**Calculated minimum direct gaps for crystals of two elements**

The table lists the minimum direct gaps of 15 crystals of two elements, calculated with optB88-vdW in SIESTA. These calculations start from structures relaxed with PBE. Unlike the other columns, the mean atomic mass is fixed by the formula alone.

```
crystal            minimum direct gap (eV)  mean atomic mass (u)
SiC (zinc blende)                    4.676                  20.0
SiC (wurtzite)                       4.061                  20.0
Si11Ge (Cm)                          1.129                  31.8
NaS (P-62m)                          1.704                  27.5
SiO2 (Ima2)                          6.395                  20.0
Al2O3 (R-3c)                         6.037                  20.4
SiC (P6_3mc)                         3.010                  20.0
TiO2 (Pbca)                          2.347                  26.6
Si5Ge (P3m1)                         1.375                  35.5
Co3O4 (Fd-3m)                        0.246                  34.4
Ta2O5 (Cmmm)                         2.705                  63.1
SiO2 (I-4)                           6.157                  20.0
Al2Se3 (Cc)                          2.101                  58.2
GaN (wurtzite)                       1.742                  41.9
Al4C3 (R-3m)                         2.112                  20.6
```

There is a tendency for the mean atomic mass to be lower when the minimum direct gap is larger. Ta2O5 and Si11Ge go against this tendency. Ta2O5 has the larger minimum direct gap (2.705 eV against 1.129 eV), yet its mean atomic mass is higher: 63.1 u against 31.8 u.

The same happens with Al2O3 and SiC (P6_3mc): Al2O3 has the larger minimum direct gap, 6.037 eV versus 3.010 eV, while its mean atomic mass, 20.4 u, is higher than that of SiC (P6_3mc), 20.0 u. The minimum direct gap is largest for SiO2 (Ima2), at 6.395 eV, and smallest for Co3O4, at 0.246 eV.